# Crystals of four elements: calculated band gap, density, transverse speed of sound and elastic constant C12

For 14 crystals of four elements, the band gap, density, transverse speed of sound and elastic constant C12 were calculated with LDA in SIESTA. The values are collected in the following table.

\begin{tabular}{lrrrrr}
\hline
crystal & structure & band gap (eV) & density (g/cm³) & transverse speed of sound (km/s) & C12 (GPa) \\
\hline
MgZnPI & P3m1 & 0.91 & 3.886 & 1.4 & 50.10 \\
MgCdHgSe3 & P3m1 & 0.31 & 5.847 & 1.5 & 49.63 \\
InCdBiTe & R3m & 0.00 & 6.724 & 1.5 & 34.84 \\
ZnCdHgS3 & P3m1 & 0.62 & 5.952 & 1.6 & 66.66 \\
AlCd2AgTe4 & I-42m & 0.95 & 5.771 & 1.6 & 44.81 \\
MgScS2I & I-4m2 & 1.89 & 3.391 & 1.8 & 56.48 \\
Zn5Hg2TeS6 & R3m & 0.00 & 5.717 & 1.9 & 55.43 \\
Pb3TeSeS & P3m1 & 0.36 & 8.316 & 2.0 & 30.70 \\
Zr4CoIr3Sb4 & P-43m & 1.28 & 10.390 & 2.8 & 122.14 \\
ScTaPb2O6 & P4/mmm & 1.81 & 9.426 & 3.1 & 104.67 \\
GaPb2SbO6 & P4/mmm & 0.42 & 9.427 & 3.3 & 101.18 \\
Mg2ZnCdO4 & P4/mmm & 0.34 & 5.857 & 4.0 & 121.40 \\
BaSrNb2O6 & P4/mmm & 0.00 & 6.486 & 4.0 & 100.16 \\
ZrMoCN & R3m & 0.00 & 8.090 & 4.7 & 195.20 \\
\hline
\end{tabular}

Among these crystals, ZrMoCN has the highest transverse speed of sound, at 4.7 km/s, and MgZnPI the lowest, at 1.4 km/s. A crystal with a higher transverse speed of sound usually also has a higher elastic constant C12, with some exceptions. The trend does not hold for Pb3TeSeS and MgZnPI. Although the transverse speed of sound of Pb3TeSeS is higher, at 2.0 km/s compared with 1.4 km/s, its elastic constant C12 is lower: 30.70 GPa against 50.10 GPa. Of the crystals in the table, 4 contain oxygen. Their mean transverse speed of sound is 3.6 km/s, against 2.1 km/s for the others. Measured volumes are usually slightly larger than those from LDA, and measured densities correspondingly slightly lower.